# Maximum atomic spin moment and gap between filled and empty levels of point defects in crystals that contain oxygen

Listed below are 16 point defects in crystals that contain oxygen, each with its maximum atomic spin moment and gap between filled and empty levels, all calculated with PBE as implemented in CP2K 2026.2. The geometries were not optimised in this step, having previously been relaxed with LDA.

| crystal | crystal structure | defect | max. spin moment of an atom (μB) | gap between filled and empty levels (eV) |
|---|---|---|---|---|
| Ba2Sr2RuMoO8 | Amm2 | Ba vacancy (site 1 of 2), cell of 27 atoms | 0.0 | 0.00 |
| Zn2GeSnO6 | R3 | 25% Li | 0.1 | 0.00 |
| CaHf2O5 | Cmcm | H-doped, cell of 32 atoms | 0.3 | 0.30 |
| Li2Si2O5 | Ccc2 | Cl-doped, cell of 36 atoms | 0.5 | 0.54 |
| AlGa2InO6 | R3 | In vacancy, cell of 39 atoms | 0.5 | 0.00 |
| LaYTa2O8 | C2 | Y-on-Ta antisite (site 2 of 2), cell of 24 atoms | 0.5 | 0.31 |
| ScAlO3 | R3c | Sn-doped, cell of 40 atoms | 0.6 | 0.41 |
| NbAlO4 | Cmmm | N-doped, cell of 24 atoms | 0.6 | 0.13 |
| Al3GaO6 | R3 | Ge-doped, cell of 40 atoms | 0.6 | 0.32 |
| Mg3Zn2O5 | C2/m | Cu-doped, cell of 30 atoms | 0.7 | 1.08 |
| Ta2O5 | Cmmm | 10% N | 0.7 | 1.08 |
| NaLiNb2O6 | R3 | Na-on-Nb antisite (site 2 of 2), cell of 40 atoms | 0.8 | 0.00 |
| WO3 | ReO3 type | W vacancy, cell of 31 atoms | 0.9 | 0.00 |
| WPbO4 | I4_1/a | W-on-Pb antisite, cell of 24 atoms | 1.6 | 0.24 |
| Mn2MoSnO7 | Cm | O vacancy (site 1 of 5), cell of 32 atoms | 4.5 | 0.00 |
| HfMnO3 | R3c | Cu interstitial, cell of 41 atoms | 4.6 | 0.63 |

The maximum atomic spin moment is largest for the Cu interstitial in HfMnO3, at 4.6 μB, and smallest for the Ba vacancy in Ba2Sr2RuMoO8, at 0.0 μB. Comparing the maximum atomic spin moment with the gap between filled and empty levels across the table reveals no consistent pattern.